## Films with (100) faces that contain tin and their work function and mean nearest-neighbour distance

The work function and mean nearest-neighbour distance of 15 films with (100) faces that contain tin were calculated with PBEsol in VASP, and the results are collected in the following table.

| crystal | crystal structure | film | work function (eV) | mean nearest-neighbour distance (Å) |
|---|---|---|---|---|
| Ni3Sn(100) | Pmmn | 6.3 Å | 4.85 | 2.529 |
| Sn(100) | I4/mmm | 11.9 Å | 4.23 | 3.171 |
| BaZn2Sn2(100) | – | 7 Å, Ba at the surface | 3.90 | 2.883 |
| NiAg2Sn(100) | P4/nmm | 4.2 Å | 4.31 | 2.610 |
| PdSn(100) | Pnma | 6.1 Å | 4.32 | 2.638 |
| Ti3AlGaSn(100) | – | 8 Å, Sn at the surface | 4.13 | 2.750 |
| CrSnO4(100) | Cmmm | 6.5 Å | 6.94 | 1.877 |
| Si2Ge2SnC(100) | Imm2 | 5.6 Å | 4.80 | 2.098 |
| WSnO4(100) | Cmmm | 13.6 Å | 6.15 | 1.949 |
| Sr2SnBiP2(100) | – | 9 Å, Bi at the surface | 3.69 | 2.650 |
| NiCu2Sn(100) | Pmn2_1 | 8.5 Å | 4.67 | 2.551 |
| Si2GeSnC2(100) | I-4m2 | 6.9 Å | 4.61 | 2.008 |
| Mn2FeSn(100) | Ama2 | 4.2 Å | 4.53 | 2.513 |
| SnPb(100) | Pmma | 11.9 Å | 4.25 | 2.891 |
| BaNa2Zn6Sn6(100) | – | 7 Å, Na at the surface | 4.24 | 2.839 |

- With 3.171 Å, Sn(100) has the largest mean nearest-neighbour distance of all entries, whereas the mean nearest-neighbour distance of CrSnO4(100), 1.877 Å, is the smallest.
- Work function and mean nearest-neighbour distance are negatively correlated in this set: crystals whose work function is larger mostly have a smaller mean nearest-neighbour distance.
- One exception concerns SnPb(100) and Sr2SnBiP2(100). The work function is larger for SnPb(100) (4.25 eV) than for Sr2SnBiP2(100) (3.69 eV), whereas the mean nearest-neighbour distance is larger for SnPb(100) (2.891 Å) than for Sr2SnBiP2(100) (2.650 Å).
- For NiCu2Sn(100) and Si2GeSnC2(100), the work function is almost the same (4.67 eV versus 4.61 eV), whereas the mean nearest-neighbour distance differs clearly (2.551 Å versus 2.008 Å).